Computed effective electron mass and band gap of crystals that contain sulfur

Gathered in the table are 8 crystals that contain sulfur, together with their effective electron mass and band gap as calculated with FLEUR using WC. The geometries entering these calculations stem from an earlier relaxation with PBEsol.

| crystal | structure | electron mass (mₑ) | band gap (eV) |
|---|---|---|---|
| CdS | zinc blende | 0.11 | 0.98 |
| CdS | wurtzite | 0.12 | 1.06 |
| AlInS3 | P6_3/mmc | 0.14 | 1.10 |
| BeCdSeS | R3m | 0.18 | 1.82 |
| Mg3Te2S | P-3m1 | 0.25 | 0.46 |
| KLiS | P4/nmm | 0.34 | 3.16 |
| MgS | rock salt | 0.34 | 2.77 |
| BeS | wurtzite | 0.41 | 3.46 |

In most of these crystals a larger effective electron mass is matched by a larger band gap, although this holds as a tendency rather than a rule. One pair that goes against it is Mg3Te2S and CdS (wurtzite). Although Mg3Te2S has the larger effective electron mass, 0.25 mₑ compared with 0.12 mₑ, its band gap of 0.46 eV is smaller than the 1.06 eV of CdS (wurtzite). The largest band gap in the set belongs to BeS (3.46 eV), and the smallest to Mg3Te2S (0.46 eV). Band gaps calculated with WC are usually smaller than measured ones.